The electron affinity and band gap given here for 10 films with (10-10) faces were obtained by calculation, using HSE06 as implemented in VASP. The geometries were not relaxed with the method used for the values here, but with PBEsol.

```
crystal            crystal structure                     film  electron affinity (eV)  band gap (eV)
CdS(10-10)                  wurtzite                   14.3 Å                     4.1            2.4
HgSe(10-10)                   P3_121                   13.5 Å                     4.5            1.6
InSb(10-10)                 wurtzite                    8.0 Å                     3.7            1.3
Sc2Al3GaN6(10-10)                  –   9 Å, Sc at the surface                     1.6            2.9
GaInN2(10-10)                   R-3m                    5.4 Å                     4.6            0.3
SiC(10-10)                    P6_3mc          5.3 Å, H-capped                     1.5            4.2
Cd3TeSe2(10-10)                    –  11 Å, Te at the surface                     4.0            1.6
BN(10-10)                   wurtzite                    6.6 Å                     0.9            5.5
NaSnSb(10-10)                 P6_3mc                    3.7 Å                     3.9            1.1
SnPb2Te2Se(10-10)              P-3m1                    7.7 Å                     4.1            1.0
```

The largest electron affinity in the table belongs to GaInN2(10-10), at 4.6 eV. The smallest belongs to BN(10-10), at 0.9 eV. Looking at the band gap and the electron affinity side by side, one tends to fall as the other rises. Not every pair follows the trend. CdS(10-10), whose band gap is larger than that of InSb(10-10) (2.4 eV versus 1.3 eV), has an electron affinity of 4.1 eV, which is larger than the 3.7 eV found for InSb(10-10). The same kind of exception appears for HgSe(10-10) and NaSnSb(10-10). Although HgSe(10-10) has the larger band gap, with 1.6 eV against 1.1 eV, the electron affinity of HgSe(10-10) is larger, at 4.5 eV compared with 3.9 eV for NaSnSb(10-10).